**Density of states near the Fermi level and net spin moment per atom calculated for crystals of space group R32 that contain oxygen**

The values in the table were obtained from PBE calculations in SIESTA 5.4.2 and cover the density of states near the Fermi level and net spin moment per atom of 15 crystals of space group R32 that contain oxygen. Structural relaxation had been carried out earlier with PBEsol, and the relaxed structures were used as given. The mean atomic mass in the table was not a result of the calculations but followed from the formula of each crystal.

```
crystal,DOS within 0.2 eV of the Fermi level (states/eV per atom),net moment per atom (μB),mean atomic mass (u)
AlFeO3,0.4,0.942,26.2
BaLaFe2O6,0.3,0.684,48.4
LaFe2PbO6,0.3,0.666,55.4
SrLaFe2O6,0.3,0.657,43.4
LaFe2BiO6,0.5,0.642,55.6
LaFe2SbO6,0.5,0.640,46.8
SrHfFe2O6,0.4,0.604,47.4
LaScFe2O6,0.5,0.602,39.2
CaHfFe2O6,0.5,0.592,42.6
LaRu2SbO6,0.5,0.198,55.9
LaRu2BiO6,0.6,0.158,64.6
BaHfTi2O6,0.4,0.147,50.8
SrHfTi2O6,0.4,0.130,45.8
YTiAl2O6,0.3,0.100,28.7
TiAl2BiO6,0.3,0.100,40.7
```

The 9 crystals that contain iron had a mean net spin moment per atom of 0.670 μB, against 0.139 μB for the remaining crystals. In this table, the density of states near the Fermi level and the net spin moment per atom showed no clear relation.